**Change in volume per atom, maximum atomic spin moment and distance to the site's neighbours for point defects in crystals that contain oxygen: calculated values**

We computed change in volume per atom, maximum atomic spin moment and distance to the site's neighbours with PBEsol in GPAW 26.7.0 for 11 point defects in crystals that contain oxygen, and the table gives the results.

```
crystal	crystal structure	defect	change in volume (%)	max. spin moment of an atom (μB)	mean distance to neighbours (Å)
GeSn3O8	Pmmm	P-doped, cell of 24 atoms	5.6	0.272	2.3946
Mg2TiSiO6	R3	Bi-doped, cell of 40 atoms	5.4	0.172	2.1802
SiGeN2O	Cm	25% Al	3.8	0.094	1.8265
CoCO3	R-3c	In-doped, cell of 40 atoms	2.6	2.462	2.1531
Zn2Sn3O8	P6_3mc	P-doped, cell of 26 atoms	2.6	0.220	2.5208
K2TaSbO6	P4/mmm	16.7% N	2.3	0.249	2.0008
Ta3NbO10	Cm	10% N	1.2	0.239	1.9308
Al2CO	P-6m2	Ti-doped, cell of 32 atoms	1.1	0.515	2.0591
ScIn3O6	R3	Hg-doped, cell of 40 atoms	0.9	0.156	2.2986
Sc2Ti2O7	C2/m	16.7% Mg	-0.2	0.079	2.1398
ScAl2InO6	R3	Ti-doped, cell of 40 atoms	-0.5	0.679	2.0586
```

For these crystals, the change in volume per atom does not follow the maximum atomic spin moment in any consistent way.